Point defects in crystals that contain nitrogen: change in volume per atom and distance to the site's neighbours

The change in volume per atom and distance to the site's neighbours in this table came from PBEsol calculations run in the unnamed plane-wave code, one for each of the 7 point defects in crystals that contain nitrogen.

| crystal | crystal structure | defect | change in volume (%) | mean distance to neighbours (Å) |
|---|---|---|---|---|
| Sc3InN2 | P6_3/mmc | As-doped, cell of 36 atoms | 3.6 | 2.496 |
| NbN | WC type | C-doped, cell of 36 atoms | 0.2 | 2.217 |
| WN | WC type | 12.5% B | 1.0 | 2.195 |
| AlIn5As2N4 | Cm | Zn-doped, cell of 36 atoms | 0.3 | 2.345 |
| Y3Sc4N7 | C2/m | Ca-doped, cell of 42 atoms | 1.2 | 2.408 |
| InN | wurtzite | 4.17% Mn | -1.2 | 1.932 |
| Ge3N4 | P6_3/m | 16.7% Ag | 0.0 | 2.057 |

For distance to the site's neighbours, the range ran from 1.932 Å for InN with 4.17% Mn up to 2.496 Å for As-doped Sc3InN2. There was a rough trend: a larger change in volume per atom tended to come with a larger distance to the site's neighbours. WN with 12.5% B and C-doped NbN were among the cases that broke the trend. With 1.0 %, WN with 12.5% B had a change in volume per atom that was larger than the 0.2 % of C-doped NbN, and still its distance to the site's neighbours of 2.195 Å was smaller than the 2.217 Å of C-doped NbN.